This table holds calculated values, not measured ones: the density, volume per atom and formation energy of 12 crystals of space group R3m that contain sulfur, obtained with AM05 in SIESTA. Unlike the other columns, the mean atomic mass follows from the formula alone. Whether all of these crystals can be made is not something these calculations reveal, and some exist only on paper.

| crystal | density (g/cm³) | mean atomic mass (u) | volume per atom (Å³) | formation energy (eV/atom) |
|---|---|---|---|---|
| CdHgSeS | 6.4 | 106.0 | 27.67 | -0.4237 |
| Cd2SeS | 5.1 | 84.0 | 27.13 | -0.5846 |
| HgS | 7.4 | 116.3 | 26.02 | -0.2823 |
| Zn3Hg2Se3S2 | 6.1 | 89.8 | 24.45 | -0.4305 |
| CuBiS2 | 6.0 | 84.2 | 23.21 | -0.0519 |
| Sr2SeSO2 | 4.0 | 53.0 | 21.79 | -1.7749 |
| CaMnSeS | 4.1 | 51.5 | 20.75 | -1.2015 |
| MnCdSeS | 5.9 | 69.6 | 19.45 | -0.3885 |
| Ca2SeSO2 | 3.3 | 37.2 | 18.92 | -1.7164 |
| AlCuS2 | 3.5 | 38.7 | 18.54 | -0.6397 |
| Mg2SeSO2 | 3.4 | 31.9 | 15.50 | -1.1469 |
| Be2SeSO2 | 3.8 | 26.8 | 11.85 | -0.6027 |

I find the highest formation energy for CuBiS2, -0.0519 eV/atom, and the lowest for Sr2SeSO2, -1.7749 eV/atom. As a tendency, the density and the formation energy rise together in this table.

Sr2SeSO2 and Mg2SeSO2 go against this: with 4.0 g/cm³ against 3.4 g/cm³, Sr2SeSO2 has the higher density, while its formation energy (-1.7749 eV/atom) is lower than that of Mg2SeSO2 (-1.1469 eV/atom). The same kind of exception occurs with CdHgSeS and CuBiS2. Although CdHgSeS has a higher density (6.4 g/cm³, versus 6.0 g/cm³ for CuBiS2), its formation energy is lower, namely -0.4237 eV/atom versus -0.0519 eV/atom. Of the crystals in the table, 4 contain oxygen. Their mean formation energy is -1.3102 eV/atom, while the others average -0.5003 eV/atom.